# Lattice parameter c, band gap and volume per atom for crystals of space group I-4 that contain arsenic

GPAW 26.7.0 was used with LDA to calculate the lattice parameter c, band gap and volume per atom of the 6 crystals of space group I-4 that contain arsenic tabulated below.

| crystal | c (Å) | band gap (eV) | volume per atom (Å³) |
|---|---|---|---|
| MgBeSi2As4 | 10.8065 | 1.0 | 20.563 |
| ZnCdSi2As4 | 10.9116 | 0.9 | 21.880 |
| Mg2SiSnAs4 | 11.2101 | 1.1 | 24.688 |
| Ga4SbAsP2 | 11.2323 | 0.7 | 22.324 |
| MgBePb2As4 | 11.9421 | 0.0 | 25.017 |
| In4Sb2AsP | 12.2776 | 0.0 | 29.266 |

Sorting the table by lattice parameter c shows that the band gap is mostly smaller where the lattice parameter c is larger, though not in every case. One counter-example is Mg2SiSnAs4, whose lattice parameter c of 11.2101 Å is larger than the 10.8065 Å of MgBeSi2As4. Even so, its band gap is larger, at 1.1 eV compared with 1.0 eV. Averaged over the 3 entries that contain silicon, the band gap is 1.0 eV, compared with 0.2 eV for the rest. With LDA, volumes generally come out slightly below measured values, and densities slightly above. Not every crystal in this data set has necessarily been made. The calculations do not settle that question, and some entries are purely theoretical.